Here are calculated values for 10 crystals that contain carbon, covering band gaps, obtained with evGW@r2SCAN using VASP. These calculations start from structures that had already been relaxed with HSE06. The mean atomic mass is included for reference and follows from the formula, not from any calculation.

```
crystal       structure  mean atomic mass (u)  band gap (eV)
Na2CO3         P6_3/mmc                    18            7.3
SiC              P6_3mc                    20            3.4
CuCSN               R3m                    30            3.7
GeSiC2            P-4m2                    31            2.2
Cu4SeC4S3N4         R3m                    33            3.6
Si3Ge4SnC8         Fmm2                    37            2.3
Cu4Se3C4SN4         R3m                    39            3.5
SiGe2SnC4    I2_12_12_1                    43            2.1
SiGe4Sn3C8         Fmm2                    48            2.1
GeSnC2            P-4m2                    54            1.8
```

On the whole, a larger band gap goes along with a lower mean atomic mass in this set. One pair that goes against the trend is Cu4Se3C4SN4 and GeSiC2. The band gap is 3.5 eV for Cu4Se3C4SN4 and 2.2 eV for GeSiC2, while the mean atomic mass is 39 u and 31 u, so the mean atomic mass of Cu4Se3C4SN4 is higher despite its larger band gap. A further case that does not fit is Cu4SeC4S3N4 compared with SiC: even with the larger band gap of the two, 3.6 eV against 3.4 eV, Cu4SeC4S3N4 shows a higher mean atomic mass of 33 u, while SiC sits at 20 u. Of all the entries, Na2CO3 shows the largest band gap (7.3 eV) and GeSnC2 the smallest (1.8 eV). Averaged over the 5 entries that contain germanium, the band gap is 2.1 eV, while the remaining crystals average 4.3 eV.

As with any calculation of this kind, it remains open whether all of these crystals can be made, and some of them exist only on paper.